### Calculated distance to the site's neighbours and change in volume per atom of point defects in crystals that contain oxygen

The table below gives calculated distance to the site's neighbours and change in volume per atom for 11 point defects in crystals that contain oxygen, obtained with PBEsol as implemented in GPAW 26.7.0.

```
crystal    crystal structure                      defect  mean distance to neighbours (Å)  change in volume (%)
CdO              zinc blende  Al-doped, cell of 32 atoms                           1.8094                  -2.8
WO3                   P4/nmm                      25% Fe                           1.8238                  -3.8
ZnAl4SnO8               C2/m                     12.5% N                           1.9207                  -2.3
W3MoO12                 P4mm  Ta-doped, cell of 32 atoms                           1.9266                   1.0
GeO2                  rutile                    6.25% In                           2.0768                   2.4
KScO2                   R-3m                      25% Hf                           2.1279                   0.8
ZrGePb2O6               I4mm                     16.7% N                           2.2569                   6.7
In2O3                   R-3c                      25% Ce                           2.3565                   7.3
ZnCdO2                  P3m1  Cl-doped, cell of 36 atoms                           2.5328                   3.6
Y2Ti2O7                Fd-3m  Se-doped, cell of 44 atoms                           2.6090                   7.4
Na14Mn2O9                P-3  As-doped, cell of 25 atoms                           2.7623                  11.4
```

Crystals with a larger distance to the site's neighbours generally also have a larger change in volume per atom, although the pattern is not without exceptions. WO3 with 25% Fe and Al-doped CdO go against this tendency. The distance to the site's neighbours of WO3 with 25% Fe is larger (1.8238 Å compared with 1.8094 Å), but its change in volume per atom, at -3.8 %, is smaller than the -2.8 % of Al-doped CdO. As-doped Na14Mn2O9 has the largest change in volume per atom of all entries, at 11.4 %. At the other end is WO3 with 25% Fe, with -3.8 %.